The values below are calculated, not measured. They give the electron affinity and maximum atomic spin moment of 7 single layers, from HSE06 runs in Quantum ESPRESSO. The crystal structures were relaxed beforehand with PBEsol.

```
crystal  electron affinity (eV)  max. spin moment of an atom (μB)
MnCdCl4                     3.4                             4.480
ScFeCl6                     5.6                             4.078
CrFeBr6                     5.2                             4.032
CrI3                        4.5                             3.155
CrIBr2                      4.5                             2.967
CrBr3                       4.3                             2.915
NiBr2                       4.4                             1.519
```

The electron affinity is largest for ScFeCl6 (5.6 eV) and smallest for MnCdCl4 (3.4 eV). No clear pattern connects the maximum atomic spin moment with the electron affinity in this table.